Crystals of space group P2_1/c: calculated volume per atom and maximum atomic spin moment

The following table summarizes calculated volume per atom and maximum atomic spin moment for 16 crystals of space group P2_1/c. The calculations employed PBE+U as implemented in VASP 6.6.1.

<table>
<tr><th>crystal</th><th>volume per atom (Å³)</th><th>max. spin moment of an atom (μB)</th></tr>
<tr><td>Li3CrB2O6</td><td>9.3</td><td>2.94</td></tr>
<tr><td>Mg2V2CuO8</td><td>11.6</td><td>0.57</td></tr>
<tr><td>Ca2NbMnO6</td><td>12.1</td><td>3.84</td></tr>
<tr><td>VNi2As2O8</td><td>12.2</td><td>2.69</td></tr>
<tr><td>Mg2MnCrF10</td><td>12.8</td><td>3.83</td></tr>
<tr><td>Cr3As2O8</td><td>13.7</td><td>3.75</td></tr>
<tr><td>La2VCdO6</td><td>13.7</td><td>1.00</td></tr>
<tr><td>FePO4</td><td>14.4</td><td>4.32</td></tr>
<tr><td>MnSO3F</td><td>14.6</td><td>4.54</td></tr>
<tr><td>MnCrCd2F10</td><td>14.8</td><td>3.84</td></tr>
<tr><td>K2MnCrF8</td><td>15.0</td><td>3.84</td></tr>
<tr><td>NaMnTlO2</td><td>16.3</td><td>4.50</td></tr>
<tr><td>K2Co2Ag4O5</td><td>17.8</td><td>2.55</td></tr>
<tr><td>Rb2K2Ni2O5</td><td>18.2</td><td>1.96</td></tr>
<tr><td>Rb4V2O5</td><td>20.1</td><td>1.86</td></tr>
<tr><td>Cs2RbVO3</td><td>24.1</td><td>1.79</td></tr>
</table>

Among the crystals considered, MnSO3F has the largest maximum atomic spin moment (4.54 μB), while Mg2V2CuO8 has the smallest (0.57 μB). Within this table, no clear relation between the volume per atom and the maximum atomic spin moment is apparent. Calculations of this sort leave open whether all the crystals can be produced, as some of them have not been realised beyond theory.